## Crystals of space group P2/m: formation energy and volume per atom

For 9 crystals of space group P2/m we calculated the formation energy and volume per atom with PBE, using the unnamed plane-wave code, and the results are collected in the following table. Unlike the other columns, the mean atomic mass is not calculated here but taken from the formula.

| crystal | mean atomic mass (u) | formation energy (eV/atom) | volume per atom (Å³) |
|---|---|---|---|
| Y4P3F3 | 51 | -2.391 | 22.192 |
| Y4N3F3 | 45 | -2.383 | 15.476 |
| Y4As3F3 | 64 | -2.354 | 23.540 |
| MgZn2O3 | 34 | -1.744 | 9.984 |
| Pb6Te2SeS3 | 139 | -0.471 | 30.360 |
| Co2NiRuSi8 | 42 | -0.397 | 13.506 |
| Ti2TaNbMo4 | 94 | -0.074 | 16.431 |
| In6CoCu2Au3 | 122 | -0.049 | 21.113 |
| Ge3C | 57 | 0.525 | 18.292 |

On the whole, the mean atomic mass goes up with the volume per atom: where the volume per atom is larger, the mean atomic mass tends to be higher too. Y4P3F3 and Ti2TaNbMo4 go against this. Although Y4P3F3 has the larger volume per atom of the two, 22.192 Å³ against 16.431 Å³, its mean atomic mass is lower, 51 u against 94 u.

The series Y4N3F3 15.476 Å³, Y4P3F3 22.192 Å³, Y4As3F3 23.540 Å³ swaps one element for the next one down its group, and each step raises the volume per atom. Of the crystals in the table, Pb6Te2SeS3 has the largest volume per atom, at 30.360 Å³, and MgZn2O3 has the smallest volume per atom, at 9.984 Å³.